In this example we look at 9 crystals of space group P-4m2. For each of them the table gives the elastic constant C11, Poisson's ratio and elastic constant C33, all calculated with MACE-MPA-0 using MACE.

| crystal | C11 (GPa) | Poisson's ratio | C33 (GPa) |
|---|---|---|---|
| Si3Pb | 87 | 0.32 | 89 |
| TlCuTe2 | 55 | 0.37 | 49 |
| TlCuO2 | 147 | 0.40 | 75 |
| ZnBeS2 | 146 | 0.27 | 122 |
| FeCo3Pt4 | 317 | 0.33 | 321 |
| TlCuSe2 | 63 | 0.38 | 53 |
| TlCuS2 | 83 | 0.35 | 71 |
| TiSi3C4 | 352 | 0.29 | 291 |
| ZrHfGe2O8 | 267 | 0.34 | 245 |

Reading down the column, we find that the Poisson's ratio is highest for TlCuO2, at 0.40, and lowest for ZnBeS2, at 0.27. In most cases, the crystal with the higher Poisson's ratio of a pair is also the one whose elastic constant C33 is lower, so one property tends to fall as the other rises. An exception can be found in FeCo3Pt4 and ZnBeS2. With 0.33, FeCo3Pt4 has a higher Poisson's ratio than ZnBeS2 with 0.27, yet its elastic constant C33 (321 GPa) is higher than the elastic constant C33 of ZnBeS2 (122 GPa). The series TlCuO2 0.40, TlCuS2 0.35, TlCuSe2 0.38, TlCuTe2 0.37 replaces one element by the next one down its group, but the Poisson's ratio does not change in one direction throughout. It can also help to split the table into groups. The 4 crystals that contain thallium have a mean Poisson's ratio of 0.38, while the rest have a mean of 0.31.